**Calculated values of density and mean nearest-neighbour distance for crystals of three elements**

Using the chgnet package, CHGNet 0.3.0+D3(BJ) calculations were carried out for 15 crystals of three elements. The table holds their calculated density and mean nearest-neighbour distance. The mean atomic mass in the table was not a calculated result but followed from the formula.

```
crystal          structure  density (g/cm³)  mean nearest-neighbour distance (Å)  mean atomic mass (u)
ScAuSn        half-Heusler            9.062                                2.779                   120
ZnCoTe2              P-4m2            6.431                                2.471                    95
CaCdBr4               C2/m            4.180                                2.809                    79
Cd7HgS8                 Cm            5.082                                2.542                    78
RbZn4As3            P4/mmm            5.513                                2.639                    71
GaInS2               P-3m1            4.433                                2.447                    62
CsCdF3    cubic perovskite            5.415                                2.450                    60
Ce2SnO6              P-3m1            7.207                                2.248                    55
CuWO4                  P-1            7.625                                1.883                    52
Ca3SnO               Pm-3m            3.827                                2.599                    51
LuVO4               I4_1/a            7.039                                1.841                    48
GaInO3                 R3c            6.902                                1.987                    47
TaAlO4                P2/c            7.425                                1.898                    45
AlCuS2                  P1            3.575                                2.229                    39
MgZn5O6               P3m1            5.123                                1.985                    37
```

Crystals with a larger mean nearest-neighbour distance mostly had a higher mean atomic mass as well. Ca3SnO (mean nearest-neighbour distance 2.599 Å, mean atomic mass 51 u) and GaInS2 (mean nearest-neighbour distance 2.447 Å, mean atomic mass 62 u) did not fit: the crystal with the larger mean nearest-neighbour distance had the lower mean atomic mass. Likewise, AlCuS2 showed the larger mean nearest-neighbour distance (2.229 Å, compared with 1.883 Å for CuWO4), while its mean atomic mass was lower (39 u, compared with 52 u). CaCdBr4 had the largest mean nearest-neighbour distance, at 2.809 Å, and LuVO4 the smallest, at 1.841 Å. The mean nearest-neighbour distance hardly differed between ZnCoTe2 (2.471 Å) and CsCdF3 (2.450 Å), while the mean atomic mass did: 95 u against 60 u.